Density of states near the Fermi level and maximum shift of a host atom for a set of point defects in crystals that contain platinum

Calculations with PBEsol in the unnamed plane-wave code were carried out for 17 point defects in crystals that contain platinum. The table gives the resulting density of states near the Fermi level and maximum shift of a host atom.

| crystal | crystal structure | defect | DOS within 0.4 eV of the Fermi level (states/eV per atom) | max. shift of a host atom (Å) |
|---|---|---|---|---|
| Pt2SiGe | P2_1/m | N interstitial, cell of 33 atoms | 0.3 | 0.47 |
| Pt4Si3Ge | Pm | Pt vacancy (site 3 of 4), cell of 31 atoms | 0.3 | 0.30 |
| Pt8Si5Ge3 | Cm | Pt-on-Ge antisite (site 2 of 3), cell of 32 atoms | 0.3 | 0.29 |
| Ni3PtSi4 | Pm | C interstitial, cell of 33 atoms | 0.3 | 0.22 |
| Al4CoNiPt2 | Amm2 | Co-on-Al antisite (site 1 of 2), +1.5% biaxial strain in the (001) plane, cell of 32 atoms | 0.6 | 0.12 |
| Al10Co3PtRh | Pm | Pt-on-Co antisite (next to 8 Al, 1 Co and 1 Rh), cell of 30 atoms | 0.4 | 0.11 |
| Fe7Pt | Im-3m | Fe vacancy (next to 6 Fe and 2 Pt), cell of 31 atoms | 0.9 | 0.10 |
| PtRu3 | Imm2 | Pt vacancy, cell of 35 atoms | 1.1 | 0.09 |
| MnPt8 | I4/mmm | C interstitial, cell of 28 atoms | 1.0 | 0.09 |
| Fe6PdPt | P4/mmm | Fe vacancy (next to 8 Fe and 4 Pd), cell of 31 atoms | 1.2 | 0.09 |
| Al4CuPt | R-3m | Cu interstitial, cell of 25 atoms | 0.3 | 0.08 |
| MnFeNiPt | P4mm | Pt vacancy, cell of 31 atoms | 0.9 | 0.06 |
| PtRh | R-3m | Rh vacancy, cell of 31 atoms | 1.5 | 0.06 |
| AuPt7 | Fm-3m | Au-on-Pt antisite (next to 12 Pt), cell of 32 atoms | 1.2 | 0.02 |
| MnGaPt | P6_3/mmc | Mn-on-Ga antisite, cell of 36 atoms | 0.6 | 0.02 |
| FeNi4Pd2Pt | P4mm | Fe-on-Ni antisite (next to 4 Ni, 4 Pd and 4 Pt), cell of 32 atoms | 1.2 | 0.01 |
| FeNi6Pt | P4/mmm | Fe-on-Ni antisite (next to 8 Ni and 4 Pt), cell of 32 atoms | 1.1 | 0.01 |

The maximum shift of a host atom and the density of states near the Fermi level tend to move in opposite directions: where the maximum shift of a host atom is larger, the density of states near the Fermi level is mostly lower. The tendency does not hold for the Fe vacancy in Fe6PdPt and the Mn-on-Ga antisite in MnGaPt. Although the maximum shift of a host atom of the Fe vacancy in Fe6PdPt is larger (0.09 Å, compared with 0.02 Å), its density of states near the Fermi level of 1.2 states/eV per atom is higher than the 0.6 states/eV per atom of the Mn-on-Ga antisite in MnGaPt. Taking the 3 crystals that contain germanium as a group gives a mean maximum shift of a host atom of 0.35 Å, compared with 0.08 Å for the rest of the table.